## Calculated volume per atom, density and density of states near the Fermi level of elemental crystals

Each row of the table is one of 8 elemental crystals. The volume per atom, density and density of states near the Fermi level are given for each. The calculations used r2SCAN+SOC and were run in the unnamed code.

| crystal | structure | volume per atom (Å³) | density (g/cm³) | DOS within 0.2 eV of the Fermi level (states/eV per atom) |
|---|---|---|---|---|
| Ti | Fddd | 17.200 | 4.6 | 1.91 |
| Hf | bcc | 22.108 | 13.4 | 1.88 |
| La | hcp | 37.971 | 6.1 | 1.77 |
| Cs | bcc | 122.946 | 1.8 | 1.18 |
| K | bcc | 76.295 | 0.9 | 0.69 |
| Na | I4/mmm | 37.681 | 1.0 | 0.44 |
| W | bcc | 15.916 | 19.2 | 0.36 |
| Sn | diamond | 35.374 | 5.6 | 0.04 |

The density and the volume per atom tend to move in opposite directions in this table. A crystal with a higher density will most often have a smaller volume per atom. A few may break the pattern. Not every pair follows the trend. For La the density is 6.1 g/cm³ and the volume per atom is 37.971 Å³. For Ti they are 4.6 g/cm³ and 17.200 Å³. So La has the higher density, but its volume per atom is larger.

The higher density of La comes from heavier atoms alone. Its mean atomic mass is 138.91 u, against 47.87 u for Ti. This outweighs its larger volume per atom. Which crystal has the largest volume per atom? It is Cs, at 122.946 Å³. The smallest belongs to W, at 15.916 Å³.